## Table of volume per atom and Poisson's ratio for crystals of space group Cc

Each row gives the volume per atom and Poisson's ratio of one of 9 crystals of space group Cc, as calculated with SevenNet-0 in SevenNet 0.13.0.

| crystal | volume per atom (Å³) | Poisson's ratio |
|---|---|---|
| WMoN2 | 10.4 | 0.3303 |
| Hf2SiN4 | 11.8 | 0.2989 |
| AlGaInN3 | 12.6 | 0.2872 |
| TiSiN2O | 14.5 | 0.3361 |
| TiSiP2O | 18.6 | 0.3064 |
| Li2GeS3 | 21.0 | 0.3037 |
| GaCdCuS3 | 21.3 | 0.3430 |
| SrCaInPd2 | 25.0 | 0.3770 |
| Al2TeSeS | 28.3 | 0.2229 |

In this table, volume per atom and Poisson's ratio show no clear relation. Poisson's ratio ranges from 0.2229 for Al2TeSeS to 0.3770 for SrCaInPd2.